Using MACE, MACE-MPA-0 calculations were carried out for 13 crystals that contain oxygen. The table holds their calculated mean nearest-neighbour distance and density. Unlike the other columns, the mean atomic mass came from the formula rather than from the calculations.

\begin{tabular}{lrrr}
\hline
crystal & mean nearest-neighbour distance (Å) & density (g/cm³) & mean atomic mass (u) \\
\hline
CaMn2Si4O12 (C2) & 1.7061 & 3.40 & 24 \\
ScAl2InO6 (P2\_1/c) & 1.8533 & 4.59 & 31 \\
Fe2PbO4 (Ama2) & 1.9676 & 5.43 & 55 \\
CrPbO4 (Cmmm) & 1.9854 & 7.33 & 54 \\
Ag6SbAsO8 (P23) & 2.0375 & 6.43 & 61 \\
Ce2AlRuO6 (P4/mmm) & 2.0504 & 7.24 & 50 \\
NaNbO3 (Cmcm) & 2.1081 & 4.40 & 33 \\
LiAgBi2O6 (R32) & 2.1081 & 7.68 & 63 \\
TiTaO4 (P4/mmm) & 2.1332 & 8.06 & 49 \\
La2AlBiO6 (P-6m2) & 2.1584 & 6.31 & 61 \\
CaTa3Pb2O9 (P4/mmm) & 2.1733 & 9.41 & 76 \\
TaFePb2O6 (Fm-3m) & 2.1823 & 9.32 & 75 \\
KHf2SbO6 (I-42m) & 2.1880 & 7.48 & 61 \\
\hline
\end{tabular}

Where the density was higher, the mean nearest-neighbour distance was usually larger too. CrPbO4 (density 7.33 g/cm³, mean nearest-neighbour distance 1.9854 Å) and NaNbO3 (density 4.40 g/cm³, mean nearest-neighbour distance 2.1081 Å) did not fit: the crystal with the higher density had the smaller mean nearest-neighbour distance. The mean nearest-neighbour distance was largest for KHf2SbO6, with 2.1880 Å, and smallest for CaMn2Si4O12, with 1.7061 Å. These calculations did not show whether all of these crystals can be made, and some exist only on paper.